### Formation energy, band gap and volume per atom for a set of crystals that contain lithium

This table holds calculated formation energy, band gap and volume per atom for 16 crystals that contain lithium. The method is PBEsol, the program VASP 6.6.1. The mean atomic mass follows directly from each formula.

```
crystal,structure,formation energy (eV/atom),band gap (eV),mean atomic mass (u),volume per atom (Å³)
LiMoO2,R-3m,-1.9796,0.0,33.7,8.820
Li2FeO3,Cmc2_1,-1.6521,0.3,19.6,10.550
Na3Li2F5,I4/mmm,-2.7752,6.4,17.8,10.877
CaLiO2,P4/mmm,-2.0273,0.0,19.8,11.267
Na2LiMnF6,Fm-3m,-2.6404,0.0,22.2,11.540
Li2Mg2PN,R3m,-0.6161,0.6,17.9,13.842
LiVS2,C2/m,-1.1693,0.0,30.5,14.459
Li2Cd2AsN,R3m,-0.1554,0.0,54.6,16.253
LiZrSiAs,P4/nmm,-0.8608,0.0,50.3,16.280
LiCuSb,P6_3mc,-0.2778,0.0,64.1,17.423
LiAg2Bi,Heusler,-0.1295,0.0,107.9,19.654
Li2La2Ge3,Cmcm,-0.7553,0.0,72.8,20.978
NaLiCu2S2,Immm,-0.6136,1.5,36.9,22.058
KLiTa2Se6,R3,-0.7280,0.3,88.2,23.557
Sr4LiMg,I422,0.0002,0.0,63.6,42.596
Li2SnPbI6,P4/mmm,-0.6760,0.5,110.1,46.520
```

As a rule, where the mean atomic mass is higher, the volume per atom is larger too. LiMoO2 and Li2Mg2PN run against this: LiMoO2 has the higher mean atomic mass (33.7 u against 17.9 u), yet its volume per atom is smaller (8.820 Å³ against 13.842 Å³).

The mean volume per atom is 10.212 Å³ among the 3 crystals that contain oxygen and 21.234 Å³ among the rest. At 46.520 Å³, the volume per atom of Li2SnPbI6 is the largest in the table. At 8.820 Å³, that of LiMoO2 is the smallest. For LiCuSb, mean atomic mass 64.1 u and volume per atom 17.423 Å³, for Sr4LiMg, 63.6 u and 42.596 Å³: close in mean atomic mass, clearly apart in volume per atom.